Below you will find 6 crystals of space group Pmma, each with its density of states near the Fermi level and lattice parameter a. These numbers were calculated, not measured: the method is TM, and the program is VASP 6.6.1.

| crystal | DOS within 0.2 eV of the Fermi level (states/eV per atom) | a (Å) |
|---|---|---|
| TaMoN2 | 0.47 | 5.53 |
| ZrTaN2 | 0.41 | 5.53 |
| VPt | 0.99 | 4.38 |
| TaNbN2 | 0.18 | 5.58 |
| TaPt | 0.79 | 4.62 |
| NbPt | 0.84 | 4.61 |

There is a tendency here: a higher density of states near the Fermi level usually goes along with a smaller lattice parameter a. The lattice parameter a runs from 4.38 Å for VPt up to 5.58 Å for TaNbN2. Look at the series VPt 4.38 Å, NbPt 4.61 Å, TaPt 4.62 Å. Only one element is swapped, each time for the next one down its group, and the lattice parameter a goes up every time.